### Results for films with (001) faces: mean nearest-neighbour distance and surface energy

For 7 films with (001) faces, the table gives the mean nearest-neighbour distance and surface energy. These are calculated values, obtained with r2SCAN in GPAW.

```
crystal       crystal structure    film  mean nearest-neighbour distance (Å)  surface energy (J/m²)
MoB(001)                   Cmcm   9.2 Å                                 2.04                    3.6
W2MoSi6(001)               C222  13.2 Å                                 2.50                    2.1
Ti(001)                     fcc  10.3 Å                                 2.80                    1.7
Al(001)                     fcc   8.0 Å                                 2.82                    1.1
PdPtAs4(001)             P2_1/c  12.0 Å                                 2.44                    1.0
SnSe(001)             rock salt   9.0 Å                                 2.90                    0.3
PbSe(001)             rock salt  18.5 Å                                 2.90                    0.2
```

The surface energy and the mean nearest-neighbour distance tend to move in opposite directions, so a higher surface energy usually comes with a smaller mean nearest-neighbour distance. Compare Ti(001) and PdPtAs4(001). The surface energy is higher for Ti(001) (1.7 J/m² against 1.0 J/m²), but the mean nearest-neighbour distance of Ti(001) is larger (2.80 Å against 2.44 Å), contrary to the trend.